The rows hold 13 crystals that contain magnesium. Their formation energy, density and volume per atom are calculated values, obtained with PBE+D3(BJ) in VASP 6.6.1. The mean atomic masses need no calculation. The formulas fix them.

```
crystal        structure  mean atomic mass (u)  formation energy (eV/atom)  density (g/cm³)  volume per atom (Å³)
MgSnTe2            P-6m2                 99.55                       −0.29             4.30                38.468
MgI2              P4/mmm                 92.70                       −0.84             3.26                47.248
Mg2SnBr6            C2/m                 71.86                       −1.47             4.08                29.271
Mg2SbBr              R3m                 62.57                       −0.56             3.29                31.535
Mg2Cd2TeS3          P3m1                 62.15                       −0.94             4.00                25.818
Sr2MgCu2Bi2O8     I4/mmm                 58.17                       −1.64             6.98                13.841
MgSe3N               R-3                 55.05                       −0.05             4.63                19.724
CaMgCd2Cl8          P2/m                 47.73                       −1.71             3.19                24.868
MgSnO2            P4/nmm                 43.75                       −1.89             5.03                14.450
MgSnO2              Pmm2                 43.75                       −1.82             4.47                16.250
Mg10GaBi              C2                 43.48                       −0.05             3.32                21.745
Mg3AsP              Cmme                 35.76                       −0.46             2.71                21.888
CaMgHN            I4_1md                 19.85                       −0.72             2.54                12.994
```

Sort the rows by mean atomic mass, and the volume per atom mostly rises along with it. Sr2MgCu2Bi2O8 and Mg3AsP go against this. Sr2MgCu2Bi2O8 has the higher mean atomic mass (58.17 u against 35.76 u) but the smaller volume per atom (13.841 Å³ against 21.888 Å³). No crystal in the table exceeds MgI2 in volume per atom, at 47.248 Å³. None falls below CaMgHN, at 12.994 Å³.